Calculated maximum shift of a host atom and defect formation energy for point defects in crystals that contain iodine

We used MACE with MACE-MPA-0+D3(BJ) to calculate the maximum shift of a host atom and defect formation energy of 13 point defects in crystals that contain iodine, and the table summarizes what came out.

```
crystal,crystal structure,defect,max. shift of a host atom (Å),defect formation energy (eV)
BiTeI,P3m1,"I-on-Te antisite, cell of 27 atoms",0.17,-0.3
Sb2SeSI2,Pmn2_1,"H interstitial, cell of 25 atoms",0.30,0.3
Cd2Hg2I5Cl3,Pmm2,"I interstitial, cell of 25 atoms",1.97,0.5
ThTe2I2,C2/m,"Te vacancy (site 2 of 2), cell of 29 atoms",1.82,0.8
BiI,C2/m,"I-on-Bi antisite (3-fold site), cell of 24 atoms",0.47,0.9
Cd2I3Cl,R-3m,"Cd interstitial, cell of 25 atoms",0.26,1.0
BiSI,Pnma,"S interstitial, cell of 25 atoms",0.78,1.0
Bi2I5Br,Cm,"Bi interstitial, cell of 25 atoms",1.74,1.1
LiAuI4,P2_1/c,"I vacancy (2-fold site), cell of 23 atoms",0.34,1.2
Rb2PtI6,Fm-3m,"I vacancy, cell of 35 atoms",0.22,1.5
ZrI2Cl2,P2/c,"I vacancy, cell of 29 atoms",0.67,2.2
MgI2O6,P3,"I interstitial, cell of 28 atoms",2.17,2.8
NbI2O,C2,"Nb vacancy, cell of 31 atoms",0.35,4.0
```

Across the table, the maximum shift of a host atom ranges from 0.17 Å for the I-on-Te antisite in BiTeI to 2.17 Å for the I interstitial in MgI2O6. No consistent trend links the maximum shift of a host atom to the defect formation energy in these data.